## Computed gap between filled and empty levels and maximum atomic spin moment of point defects in crystals that contain niobium

Here we look at 12 point defects in crystals that contain niobium. For each one the table gives gap between filled and empty levels and maximum atomic spin moment, calculated with PBEsol using GPAW. The atomic positions and cell shapes had already been relaxed with PBE. The present calculations start from those structures.

\begin{tabular}{lrrrr}
\hline
crystal & crystal structure & defect & gap between filled and empty levels (eV) & max. spin moment of an atom (μB) \\
\hline
KNbF6 & P4\_2/mcm & Mo-doped, cell of 32 atoms & 0.13 & 0.811 \\
LiNbO3 & R3c & Li-on-Nb antisite, cell of 40 atoms & 0.00 & 0.547 \\
Mg2NbAlO6 & R3 & 25\% Au & 0.00 & 0.449 \\
Mg4NbAlO8 & I-4 & Mg vacancy, cell of 27 atoms & 0.17 & 0.418 \\
LaYNb2O8 & C2 & La-on-Nb antisite (site 2 of 2), cell of 24 atoms & 0.32 & 0.291 \\
Li2NbBiO6 & R-3 & 16.7\% P & 0.39 & 0.273 \\
TaNbO5 & Pm & H interstitial, cell of 29 atoms & 1.38 & 0.249 \\
Y2TaNbO8 & C2 & 12.5\% N & 0.36 & 0.244 \\
Ta3NbO10 & Cm & 10\% N & 0.00 & 0.224 \\
Li2TaNbO6 & R3 & Pb-doped, cell of 40 atoms & 0.00 & 0.204 \\
Li16Nb2N8O & R-3 & N interstitial, cell of 28 atoms & 0.66 & 0.165 \\
YNbSi2O8 & I-4m2 & 25\% Ga & 0.00 & 0.084 \\
\hline
\end{tabular}

We find no clear trend connecting gap between filled and empty levels and maximum atomic spin moment for these crystals.